### Calculated density of states near the Fermi level and work function for films that contain platinum

We ran r2SCAN calculations in VASP 6.6.1 for 14 films that contain platinum, and the table gives their density of states near the Fermi level and work function. Before these calculations, the structures were relaxed with PBE.

| crystal | crystal structure | film | DOS within 0.2 eV of the Fermi level (states/eV per atom) | work function (eV) |
|---|---|---|---|---|
| Ni3Pd2PtSi3(010) | Amm2 | 15.9 Å | 0.28 | 4.747 |
| Pt2Ge(10-10) | P-62m | 11.9 Å | 0.30 | 5.122 |
| GaPt(001) | P2_13 | 7.5 Å | 0.34 | 4.700 |
| Al2PtRh(110) | P4/mmm | 11.0 Å | 0.34 | 4.878 |
| MnPtSb(110) | half-Heusler | 11.0 Å | 0.42 | 4.654 |
| ZrPtGe2(100) | Pmn2_1 | 8.2 Å | 0.47 | 4.157 |
| PtSi(001) | Pnma | 6.0 Å | 0.50 | 4.824 |
| HfPtSi2(010) | Pmc2_1 | 13.6 Å | 0.50 | 3.519 |
| HgPtPb4(100) | I422 | 15.1 Å | 0.51 | 3.845 |
| BaPtSb(11-20) | P-6m2 | 9.2 Å | 0.79 | 3.516 |
| CoPtSiGe(100) | P2_1 | 4.8 Å | 0.84 | 4.859 |
| NiCu2Pt(010) | C2/m | 8.0 Å | 0.99 | 4.700 |
| Fe3Pt(111) | Cu3Au type | 8.6 Å | 1.16 | 4.934 |
| VPt2(001) | Immm | 4.2 Å | 1.64 | 5.538 |

In this table, the work function and the density of states near the Fermi level are not related in any clear way. Compare Ni3Pd2PtSi3(010) and NiCu2Pt(010). Their work functions are nearly equal (4.747 eV against 4.700 eV), yet the density of states near the Fermi level of Ni3Pd2PtSi3(010) is 0.28 states/eV per atom and that of NiCu2Pt(010) is 0.99 states/eV per atom. The density of states near the Fermi level ranges from 0.28 states/eV per atom for Ni3Pd2PtSi3(010) up to 1.64 states/eV per atom for VPt2(001).